The following table holds calculated minimum optical phonon frequency and volume per atom for 9 crystals that contain oxygen. We run all calculations with PBEsol in VASP.

| crystal | structure | min. optical phonon at Γ (cm⁻¹) | volume per atom (Å³) |
|---|---|---|---|
| Ag3PO4 | P-43n | −48.4 | 13.310 |
| Ti3SnO8 | Cmmm | −38.0 | 10.824 |
| Cd4SiSnO8 | P2/m | 22.7 | 11.850 |
| Na6S5O | P31m | 28.9 | 20.757 |
| HgPt3O6 | Cmmm | 71.5 | 11.870 |
| MgZn5O6 | R3 | 93.8 | 11.857 |
| Ba2GeO4 | I4/mmm | 103.0 | 14.600 |
| AlWCO | P3m1 | 112.6 | 11.553 |
| ZrHfO4 | I-4m2 | 126.4 | 13.989 |

The table places ZrHfO4 at one end of the minimum optical phonon frequency range, with 126.4 cm⁻¹, and Ag3PO4 at the other, with −48.4 cm⁻¹. Across the table, volume per atom and minimum optical phonon frequency vary without a clear pattern between them. With 11.850 Å³ and 11.857 Å³, Cd4SiSnO8 and MgZn5O6 hardly differ in volume per atom. Their minimum optical phonon frequencies, 22.7 cm⁻¹ and 93.8 cm⁻¹, differ clearly. The table reports imaginary phonon frequencies with a minus sign, so a negative entry tells us that this form of the structure is not stable.